### Crystals that contain mercury: densities of states near the Fermi level

For 7 crystals that contain mercury, we calculated the densities of states near the Fermi level. The calculations used PBE and were carried out in VASP 6.6.1. The atomic positions and cells come from an earlier relaxation with PBEsol. Unlike the other columns, the mean atomic mass is not a calculated value. It is read off the formula.

```
crystal,structure,DOS within 0.2 eV of the Fermi level (states/eV per atom),mean atomic mass (u)
MnHg2Pb2,Fmmm,0.58,174.10
Hg2TeS,Pmmn,0.44,140.21
Hg2TeS,P4/mmm,0.45,140.21
MnGa2Hg2,Fmmm,0.47,119.11
Hg3BN3,P4/mmm,0.21,93.51
ZrHgSeO2,P4/mmm,0.31,80.56
MgHgS2,P4/mmm,0.22,72.25
```

The density of states near the Fermi level spans a range from 0.21 states/eV per atom for Hg3BN3 to 0.58 states/eV per atom for MnHg2Pb2. In most cases, the crystals with the higher density of states near the Fermi level also show the higher mean atomic mass. The tendency does not hold for MnGa2Hg2 and Hg2TeS (Pmmn). Of the two, MnGa2Hg2 has the higher density of states near the Fermi level, at 0.47 states/eV per atom compared with 0.44 states/eV per atom. But its mean atomic mass of 119.11 u is lower than the 140.21 u of Hg2TeS (Pmmn).